I used SIESTA 5.4.2 with LDA to calculate the lattice parameter a, minimum optical phonon frequency and maximum zone-centre phonon frequency without LO shift for 6 crystals of space group P-43m that contain arsenic. The table gives the values I obtained.

\begin{tabular}{lrrr}
\hline
crystal & a (Å) & min. optical phonon at Γ (cm⁻¹) & max. phonon at Γ, no LO shift (cm⁻¹) \\
\hline
Y2Mg3As4 & 6.31 & 65.2 & 321.88 \\
In4As3P & 6.01 & 52.4 & 304.33 \\
Al3InAs4 & 5.76 & 69.1 & 368.25 \\
Ga3InAs4 & 5.75 & 60.5 & 260.18 \\
In4AsN3 & 5.25 & 83.5 & 477.28 \\
InB3As4 & 5.13 & 90.7 & 609.19 \\
\hline
\end{tabular}

I found the largest lattice parameter a for Y2Mg3As4, at 6.31 Å, while the smallest belongs to InB3As4, at 5.13 Å. There is a rough trend in the table. The crystals with a higher minimum optical phonon frequency usually have a smaller lattice parameter a. For Y2Mg3As4 and In4As3P, the relation is reversed. The minimum optical phonon frequency of Y2Mg3As4 is higher (65.2 cm⁻¹ against 52.4 cm⁻¹), but its lattice parameter a is larger (6.31 Å against 6.01 Å).